## Table of elastic constant C44, elastic constant C33, longitudinal speed of sound and minimum optical phonon frequency for crystals of space group P-6m2

In this experiment the elastic constant C44, elastic constant C33, longitudinal speed of sound and minimum optical phonon frequency of 13 crystals of space group P-6m2 were computed with PET-MAD-S 1.6, and UPET 0.3.1 was used for all runs. The table collects the results.

| crystal | C44 (GPa) | C33 (GPa) | longitudinal speed of sound (km/s) | min. optical phonon at Γ (cm⁻¹) |
|---|---|---|---|---|
| VWN2 | 158.71 | 678 | 6.851 | 195.2 |
| HfTiN2 | 154.79 | 574 | 6.952 | 198.0 |
| W2Mo3N5 | 70.10 | 568 | 6.102 | 44.8 |
| Nb2Mo3N5 | 113.39 | 553 | 7.103 | 78.7 |
| Zr2Mo3N5 | 99.96 | 537 | 7.186 | 78.8 |
| ZrHfN2 | 148.50 | 517 | 6.580 | 154.0 |
| La2TiMoN4 | 96.29 | 439 | 6.560 | 77.0 |
| NbVRuC | 32.43 | 418 | 6.232 | 40.5 |
| TaMo3As4 | 155.83 | 411 | 5.870 | 94.9 |
| HfNbC2 | 130.40 | 324 | 6.211 | 158.5 |
| BaAlSi | 36.56 | 93 | 5.345 | 127.5 |
| KSn2AsBr2 | 20.54 | 61 | 3.345 | 45.2 |
| SrMgSi | 21.82 | 48 | 5.079 | 117.5 |

As a rule, where the elastic constant C44 is higher, the minimum optical phonon frequency is higher too. The elastic constant C44 of Nb2Mo3N5 is higher than that of BaAlSi, 113.39 GPa compared with 36.56 GPa, and still its minimum optical phonon frequency is lower: 78.7 cm⁻¹ for Nb2Mo3N5, 127.5 cm⁻¹ for BaAlSi.

Of all crystals in the table, HfTiN2 has the highest minimum optical phonon frequency, at 198.0 cm⁻¹, and NbVRuC the lowest, at 40.5 cm⁻¹. HfTiN2 and TaMo3As4 have nearly the same elastic constant C44, 154.79 GPa and 155.83 GPa, but clearly different minimum optical phonon frequency: 198.0 cm⁻¹ against 94.9 cm⁻¹. A mean minimum optical phonon frequency of 170.2 cm⁻¹ is found for the 3 crystals that contain hafnium, compared with 90.0 cm⁻¹ for all others.